# Crystals of space group I4/mcm: minimum direct gap and maximum zone-centre phonon frequency without LO shift

The table lists 7 crystals of space group I4/mcm. For each one it gives the minimum direct gap and maximum zone-centre phonon frequency without LO shift. All values were calculated with PBE in VASP.

| crystal | minimum direct gap (eV) | max. phonon at Γ, no LO shift (cm⁻¹) |
|---|---|---|
| AlInO3 | 0.8 | 858.4 |
| KInTe2 | 1.2 | 176.0 |
| NaInTe2 | 0.7 | 179.9 |
| InS | 0.3 | 320.8 |
| LiInTe2 | 0.6 | 184.3 |
| RbInTe2 | 1.3 | 174.8 |
| AlGaO3 | 0.5 | 1151.9 |

Crystals with a higher maximum zone-centre phonon frequency without LO shift tend to have a smaller minimum direct gap. Compare AlInO3 (maximum zone-centre phonon frequency without LO shift 858.4 cm⁻¹, minimum direct gap 0.8 eV) with LiInTe2 (maximum zone-centre phonon frequency without LO shift 184.3 cm⁻¹, minimum direct gap 0.6 eV). AlInO3 has the higher maximum zone-centre phonon frequency without LO shift, yet the larger minimum direct gap. 4 crystals in the table contain tellurium. Their mean minimum direct gap is 0.9 eV. For the others, the mean is 0.5 eV.